Set: 14 crystals that contain selenium. Quantities: densities. Source: SevenNet-l3i5 calculations in SevenNet 0.13.0. The mean atomic mass was not computed in these runs. It is set by the composition. Calculations of this kind do not show whether all of these crystals can be made. Some of them exist only on paper.

```
crystal          structure  mean atomic mass (u)  density (g/cm³)
Pb6Se5S               C2/m                 139.2              7.8
HgSe           zinc blende                 139.8              7.5
Hg2SeS                P3m1                 128.1              7.3
Cu4SeO               P-43m                  58.2              5.5
Ga2CuAgTe2SeS           P1                  84.6              5.4
Cd2TeSe               P3m1                 107.8              5.4
FeCu2GeSe4           I-42m                  71.4              5.3
Zn3CdSe3S              R3m                  72.2              4.9
ZnCd5SeS5               P2                  72.2              4.7
YAlSe3            P6_3/mmc                  70.6              4.5
MnCd2SeS2             P3m1                  70.5              4.5
Na2LiCuSe2           P-6m2                  45.7              3.7
MgSeO4                Cmcm                  27.9              3.6
Mg6SeSO4             P-3m1                  26.7              3.4
```

A higher density usually goes with a higher mean atomic mass in this table. The trend fails for Cu4SeO against ZnCd5SeS5. Density: 5.5 g/cm³ and 4.7 g/cm³. Mean atomic mass: 58.2 u and 72.2 u. The mean atomic mass of Cu4SeO is lower despite the higher density. The volume per atom is 25.67 Å³ for ZnCd5SeS5 and 17.54 Å³ for Cu4SeO. The extra room outweighs the heavier atoms. That is why ZnCd5SeS5 is the less dense crystal. Of all entries, Pb6Se5S shows the highest density, 7.8 g/cm³. At the other end is Mg6SeSO4, with 3.4 g/cm³. Among the 3 crystals that contain oxygen, the mean density is 4.2 g/cm³. Among the others it is 5.5 g/cm³.